## Sheets that contain tin and their computed layer spacing, electron affinity and ionisation energy

I calculated the layer spacing, electron affinity and ionisation energy of 7 sheets that contain tin with PBE+D3(BJ), using the unnamed plane-wave code, and put the results in the table below.

| crystal | form | layer spacing (Å) | electron affinity (eV) | ionisation energy (eV) |
|---|---|---|---|---|
| Sn2PbO3 | 2 layers | 4.9242 | 3.064 | 4.12 |
| PtSnS4 | 2 layers | 5.3371 | 4.852 | 6.09 |
| PtSn2Se2S4 | 2 layers | 5.6558 | 5.016 | 5.97 |
| Sn3Se2S4 | 2 layers | 5.9059 | 5.226 | 6.40 |
| SnSeS | 3 layers | 5.9147 | 5.284 | 6.08 |
| SnSe2 | 2 layers | 5.9986 | 5.276 | 5.93 |
| ZrTiSnSe6 | 2 layers | 6.0243 | 5.510 | 5.55 |

Of all the entries, ZrTiSnSe6 comes out with the largest layer spacing (6.0243 Å), while the smallest layer spacing belongs to Sn2PbO3 (4.9242 Å). The electron affinity and the layer spacing follow each other fairly well: a larger electron affinity mostly means a larger layer spacing, with some exceptions. One case that doesn't fit is SnSeS compared with SnSe2. The electron affinity of SnSeS is 5.284 eV and that of SnSe2 is 5.276 eV, but the layer spacing of SnSeS (5.9147 Å) is smaller than the 5.9986 Å of SnSe2.